### Fermi velocity and formation energy of crystals of space group R-3m that contain tungsten

The Fermi velocity and formation energy were calculated for 9 crystals of space group R-3m that contain tungsten. The method is PBEsol. The program is SIESTA 5.4.2. The column for mean atomic mass follows directly from each formula.

| crystal | mean Fermi velocity (×10⁵ m/s) | formation energy (eV/atom) | mean atomic mass (u) |
|---|---|---|---|
| PtW | 6.1 | -0.064 | 189.46 |
| TiW3 | 4.9 | -0.074 | 149.85 |
| RuW | 5.8 | 0.161 | 142.45 |
| CuW | 5.8 | 0.432 | 123.69 |
| NiW | 4.3 | 0.243 | 121.27 |
| TaWC2 | 7.6 | -0.284 | 97.20 |
| HfWC2 | 6.2 | -0.558 | 96.59 |
| ZrWC2 | 6.1 | -0.526 | 74.77 |
| TiWC2 | 6.1 | -0.554 | 63.93 |

Crystals with a higher formation energy mostly have a lower Fermi velocity. The tendency does not hold for TaWC2 and TiWC2. The formation energy of TaWC2 is higher (-0.284 eV/atom, against -0.554 eV/atom for TiWC2). Its Fermi velocity is higher (7.6 ×10⁵ m/s, against 6.1 ×10⁵ m/s). Split the table into the 4 crystals that contain carbon and the rest. The mean Fermi velocity is 6.5 ×10⁵ m/s for the first group and 5.4 ×10⁵ m/s for the second. The largest value of the Fermi velocity is 7.6 ×10⁵ m/s, for TaWC2. The smallest is 4.3 ×10⁵ m/s, for NiW.